The bulk modulus, density and shear modulus of 10 crystals that contain tellurium are given in the table. All of them were obtained from calculations with PBEsol in VASP 6.6.1.

```
crystal,structure,bulk modulus (GPa),density (g/cm³),shear modulus (GPa)
Pt4TeS3,I-42m,127.8,10.34,25.09
PdTe,NiAs type,116.5,9.24,23.76
Cu2Ag2TeSe,P4mm,85.1,8.40,12.85
Cu2HgSiTe3S,Cm,59.2,6.39,23.56
InAgTeSe,Pmm2,48.9,5.93,13.93
Mg2Zn2Te3Se,Pm,43.8,4.60,16.63
SrCa3Te4,Pm-3m,39.1,4.58,24.13
NaSbTeSe,R3m,34.9,5.21,19.53
HfPt2TeSe5,Cm,32.0,8.66,18.68
Cs2TeBr6,Fm-3m,11.6,4.52,6.45
```

Of the crystals in the table, Pt4TeS3 has the highest density (10.34 g/cm³) and Cs2TeBr6 the lowest density (4.52 g/cm³). The density and the bulk modulus mostly move together in this table, with a higher density usually meaning a higher bulk modulus. An example that does not fit is HfPt2TeSe5, whose density of 8.66 g/cm³ is higher than the 5.93 g/cm³ of InAgTeSe, while its bulk modulus, at 32.0 GPa, is lower than the 48.9 GPa of InAgTeSe.